Table of formation energy, Debye temperature and Young's modulus for crystals that contain boron

Calculations with PET-OMat-S+D3(BJ) in UPET 0.3.1 provide the formation energy, Debye temperature and Young's modulus of 11 crystals that contain boron, which are given in the table below.

\begin{tabular}{lrrr}
\hline
crystal & formation energy (eV/atom) & elastic Debye temperature (K) & Young's modulus (GPa) \\
\hline
BP (R-3m) & -0.3718 & 1038.31 & 353.6 \\
AlGaB2N4 (Cm) & -0.8702 & 994.21 & 400.5 \\
Ga2B3PN4 (Imm2) & -0.4977 & 916.65 & 387.6 \\
B6SbP5 (P31m) & -0.2656 & 860.84 & 325.0 \\
Al4B3P7 (Cm) & -0.3461 & 670.60 & 172.0 \\
B4Sb2AsP (I-42m) & 0.1562 & 568.84 & 233.6 \\
In2BN3 (Cmc2\_1) & -0.2726 & 541.35 & 236.6 \\
B2SbAs (P3m1) & 0.2543 & 536.58 & 227.2 \\
LiAgB2S4 (I-4) & -0.6431 & 396.47 & 83.9 \\
YScB2S6 (R-3) & -1.2440 & 383.34 & 74.6 \\
Ga2B2Sb2AsP (Pm) & 0.1765 & 343.86 & 107.7 \\
\hline
\end{tabular}

As the Debye temperature increases, the Young's modulus mostly increases too. Not every pair follows this pattern. For Al4B3P7 the Debye temperature is 670.60 K and for In2BN3 it is 541.35 K, so Al4B3P7 has the higher Debye temperature, yet the Young's modulus of Al4B3P7, 172.0 GPa, is lower than the 236.6 GPa of In2BN3. The 3 crystals that contain nitrogen have a mean Young's modulus of 341.6 GPa, while the others have one of 197.2 GPa.